Here we collect the band gaps of 11 crystals that contain selenium. The values come from calculations with r2SCAN+D3(BJ), run in VASP. The mean atomic mass is set by the formula of each crystal. The calculations do not affect it.

\begin{tabular}{lrrr}
\hline
crystal & structure & mean atomic mass (u) & band gap (eV) \\
\hline
Bi4Te3Se3 & C2/m & 146 & 0.564 \\
WSe3 & P4/mbm & 105 & 0.457 \\
TaNbW2SeS7 & Pm & 79 & 0.000 \\
Zr4Se7S & Pm & 79 & 0.637 \\
GaSe & zinc blende & 74 & 0.000 \\
PtSe & R-3m & 137 & 0.000 \\
Sb4Te2Se3S & Cm & 101 & 0.609 \\
Cu2SeCl2 & Pmmm & 55 & 0.000 \\
W3MoTe2Se5S & Pm & 111 & 0.823 \\
HfTaSe4 & P-3m1 & 113 & 0.000 \\
ZnSe & P4/nmm & 72 & 2.093 \\
\hline
\end{tabular}

The band gap and the mean atomic mass show no clear relation in this table.